The table below lists the band gap, volume per atom and formation energy of 6 crystals of space group P2/m, all calculated with PBE+D3 in CP2K 2026.2.

| crystal | band gap (eV) | volume per atom (Å³) | formation energy (eV/atom) |
|---|---|---|---|
| Ca4SnPbO8 | 1.9 | 13.80 | -2.313 |
| Al5Hg | 0.0 | 17.38 | 0.092 |
| GeSn3S8 | 0.8 | 22.47 | -0.361 |
| CaMgCd2Cl8 | 3.7 | 25.23 | -1.705 |
| GeSn3Se8 | 0.2 | 26.01 | -0.263 |
| GeSn3Te8 | 0.0 | 30.37 | -0.109 |

Sorting the table by formation energy shows that the band gap mostly goes the other way, so a higher formation energy tends to go with a smaller band gap. Compare CaMgCd2Cl8 with Ca4SnPbO8: the formation energy is higher for CaMgCd2Cl8 (-1.705 eV/atom against -2.313 eV/atom), while the band gap is larger (3.7 eV against 1.9 eV). A clean group trend shows up in GeSn3S8 0.8 eV, GeSn3Se8 0.2 eV, GeSn3Te8 0.0 eV. As one element moves down its group, the band gap goes down each time.